Here we give the density and volume per atom of 8 crystals that contain molybdenum. The values come from PBEsol calculations in VASP. The mean atomic mass is not a calculated result. It follows from the formula.

| crystal | structure | density (g/cm³) | mean atomic mass (u) | volume per atom (Å³) |
|---|---|---|---|---|
| AlW3Mo4 | P2 | 12.98 | 120.3 | 15.383 |
| TiMoSi4 | P2_1/m | 5.07 | 42.7 | 13.990 |
| Ti3Cu5Mo2 | P3m1 | 7.85 | 65.3 | 13.818 |
| MoO3 | Pnna | 4.36 | 36.0 | 13.703 |
| VW2MoO10 | Cm | 6.26 | 48.2 | 12.787 |
| TaNbCo8Mo2 | P3m1 | 10.93 | 78.1 | 11.866 |
| ZrTiWMoO8 | Pm | 6.62 | 45.6 | 11.427 |
| WMoB4 | P-3m1 | 9.88 | 53.8 | 9.050 |

In this table, the volume per atom and the mean atomic mass show no clear relation. The volume per atom is largest for AlW3Mo4 (15.383 Å³) and smallest for WMoB4 (9.050 Å³).